## Films with (100) faces: calculated density of states near the Fermi level, work function and surface energy

Calculated density of states near the Fermi level, work function and surface energy of 14 films with (100) faces are collected in the table. All values were obtained with PBEsol in CP2K.

```
crystal,crystal structure,film,DOS within 0.2 eV of the Fermi level (states/eV per atom),work function (eV),surface energy (J/m²)
K2Au3(100),Immm,9.7 Å,0.161,3.11,0.474
TiWO4(100),Pmma,3.9 Å,0.198,4.45,0.791
Cu3Ge(100),Pmmn,6.2 Å,0.380,4.95,1.194
CdAg3(100),Pnnm,5.0 Å,0.386,4.39,0.957
HfNiSiGe(100),Pmn2_1,7.8 Å,0.442,4.19,1.430
NiPdGe2(100),Pmn2_1,5.3 Å,0.482,4.48,1.398
HfSi2(100),Cmcm,9.1 Å,0.502,4.65,2.157
Mg3RuC4(100),Immm,5.1 Å,0.575,4.11,1.322
Ca3Au(100),Pnma,11.7 Å,0.781,2.77,0.717
BaCo2Ge2(100),I4/mmm,9.9 Å,0.801,3.78,1.411
Al3CoRu2(100),Cmmm,6.2 Å,1.025,4.98,2.534
HfTiAg(100),I4mm,7.7 Å,1.080,3.55,2.118
TiMo(100),Cmmm,4.7 Å,1.284,3.58,2.731
Ti3Nb(100),I4/mmm,5.9 Å,1.655,4.05,1.919
```

The density of states near the Fermi level spans from 0.161 states/eV per atom for K2Au3(100) to 1.655 states/eV per atom for Ti3Nb(100). A higher surface energy is, in most cases, accompanied by a higher density of states near the Fermi level.

The trend does not hold for HfNiSiGe(100) and Ca3Au(100). Although the surface energy of HfNiSiGe(100) is higher (1.430 J/m² compared with 0.717 J/m²), its density of states near the Fermi level is lower, at 0.442 states/eV per atom against 0.781 states/eV per atom. Crystals that contain titanium, 4 in number, have a mean density of states near the Fermi level of 1.054 states/eV per atom, whereas the others have one of 0.553 states/eV per atom.